## Table of degree of spin polarisation near the Fermi level, net spin moment per atom and density of states near the Fermi level for crystals of two elements

The degree of spin polarisation near the Fermi level, net spin moment per atom and density of states near the Fermi level shown here for 11 crystals of two elements are calculated values. SIESTA was used, with BLYP as the method. All structures had been relaxed beforehand, with PBE. The mean atomic mass is derived from the formula of each crystal rather than calculated.

```
crystal	degree of spin polarisation (%)	mean atomic mass (u)	net moment per atom (μB)	DOS within 0.2 eV of the Fermi level (states/eV per atom)
Fe4Co (I4/m)	8.1	56.46	2.36	0.52
Fe4Co (R-3m)	11.8	56.46	2.35	0.51
GaRu3 (P6_3/mmc)	11.9	93.23	0.17	1.41
Co3Ir2 (Immm)	27.2	112.25	0.94	1.30
CrSe (NiAs type)	34.3	65.48	1.92	0.54
Fe5W3 (Im-3m)	38.8	103.84	1.11	1.02
FeCu3 (Fm-3m)	47.1	61.62	0.72	0.56
Mn3Ge (Cu3Au type)	48.0	59.36	1.32	1.16
FeB (Pnma)	65.3	33.33	0.61	0.81
Fe4Ni (R-3m)	66.9	56.41	2.22	0.99
Ni2Pd (Immm)	83.2	74.60	0.57	1.68
```

The largest net spin moment per atom in the table is found for Fe4Co (I4/m) (2.36 μB), the smallest for GaRu3 (0.17 μB). In general, the density of states near the Fermi level is lower where the net spin moment per atom is larger. An exception is found for Mn3Ge and FeCu3: the net spin moment per atom of Mn3Ge is larger (1.32 μB against 0.72 μB), yet its density of states near the Fermi level is higher (1.16 states/eV per atom against 0.56 states/eV per atom). The tendency is also broken by Co3Ir2 and FeB. With 0.94 μB, the net spin moment per atom of Co3Ir2 is larger than the 0.61 μB of FeB, whereas its density of states near the Fermi level of 1.30 states/eV per atom is higher than the 0.81 states/eV per atom of FeB.